Calculated volume per atom and density (method SevenNet-l3i5, code SevenNet 0.13.0) are tabulated for 10 crystals of space group R-3c. The mean atomic mass is not a result of the calculations. It follows from the formula.

```
crystal  volume per atom (Å³)  mean atomic mass (u)  density (g/cm³)
YTiO3                  11.775                  37.0              5.2
Ba4HfO6                18.919                  74.9              6.6
NiBiO3                 11.368                  63.1              9.2
Gd2O3                  15.614                  72.5              7.7
Ba4PtO6                18.253                  76.4              7.0
Ca4PtO6                13.222                  41.0              5.2
MgCO3                   9.636                  16.9              2.9
GaInO3                 11.217                  46.5              6.9
CaGeO3                 14.980                  32.1              3.6
LaTiO3                 12.469                  47.0              6.3
```

- Across the table, mean atomic mass and density largely rise together.
- The trend does not hold for Ba4HfO6 compared with NiBiO3. With a mean atomic mass of 74.9 u against 63.1 u, Ba4HfO6 still has the lower density, 6.6 g/cm³ against 9.2 g/cm³.
- For Ba4HfO6, the heavier atoms are more than offset by the larger volume per atom (18.919 Å³ against 11.368 Å³ for NiBiO3). As a result Ba4HfO6 has the lower density.